Minimum optical phonon frequency, Poisson's ratio and maximum zone-centre phonon frequency without LO shift for crystals that contain phosphorus

We calculated the minimum optical phonon frequency, Poisson's ratio and maximum zone-centre phonon frequency without LO shift for 10 crystals that contain phosphorus with PBEsol in ABINIT 10.8.3, and the results are listed below.

| crystal | structure | min. optical phonon at Γ (cm⁻¹) | Poisson's ratio | max. phonon at Γ, no LO shift (cm⁻¹) |
|---|---|---|---|---|
| In6SbP5 | P3m1 | 25.98 | 0.303 | 322.6 |
| Mg3P2 | P-3m1 | 158.87 | 0.297 | 334.8 |
| AlGa2P2N | I-4m2 | 107.43 | 0.273 | 513.5 |
| Al2GaSbP2 | Cm | 72.82 | 0.265 | 435.7 |
| Al2GaAsP2 | Cm | 94.77 | 0.263 | 439.2 |
| AlGaSbP | Pmm2 | 75.17 | 0.262 | 396.8 |
| Al2GaAs2P | Cm | 84.43 | 0.262 | 416.4 |
| InBSbP | R3m | 63.45 | 0.242 | 680.4 |
| GaBSbP | P3m1 | 73.51 | 0.211 | 667.7 |
| GaBP2 | P3m1 | 114.39 | 0.207 | 707.3 |

Crystals with a higher maximum zone-centre phonon frequency without LO shift mostly have a lower Poisson's ratio. AlGa2P2N and AlGaSbP go against this. With 513.5 cm⁻¹, AlGa2P2N has the higher maximum zone-centre phonon frequency without LO shift (for AlGaSbP it is 396.8 cm⁻¹), but the Poisson's ratio of AlGa2P2N, 0.273, is higher than that of AlGaSbP, 0.262. Of all the crystals in the table, In6SbP5 has the highest Poisson's ratio, 0.303, and GaBP2 has the lowest, 0.207. Keep in mind that calculations like these don't tell us whether all of these crystals can actually be made. Some of them exist only on paper.